# Band gap, effective electron mass and effective hole mass of crystals that contain sulfur

For 7 crystals that contain sulfur, the band gap, effective electron mass and effective hole mass are given in the following table. The values were obtained from calculations with PBE in FLEUR. The crystal structures used here had been relaxed beforehand with a different method, LDA. Unlike the other values, the mean atomic mass is not a calculated result. It is taken from the formula.

```
crystal,mean atomic mass (u),band gap (eV),electron mass (mₑ),hole mass (mₑ)
Ga2CS (R3m),46,0.85,0.3,0.300
FeRuS4 (P2/m),48,0.75,0.6,0.839
SrCaS2 (R-3m),48,2.25,0.4,0.494
Zr2SN2 (P6_3/mmc),49,0.61,0.4,0.474
CdZnS2 (P-4m2),60,1.60,0.2,0.341
MgHgS2 (R3m),72,0.85,0.1,0.303
NbIrS (Pmn2_1),106,0.40,0.6,0.435
```

The largest effective hole mass in the table is found for FeRuS4 (0.839 mₑ), and the smallest effective hole mass for Ga2CS (0.300 mₑ). When the crystals are compared in pairs, the one with the larger effective hole mass usually also has the larger effective electron mass. An exception to this tendency is formed by SrCaS2 and NbIrS. The effective hole mass of SrCaS2 is larger (0.494 mₑ against 0.435 mₑ), yet its effective electron mass (0.4 mₑ) is smaller than that of NbIrS (0.6 mₑ). The band gaps obtained here with PBE are expected to be smaller than measured ones, as is usually the case.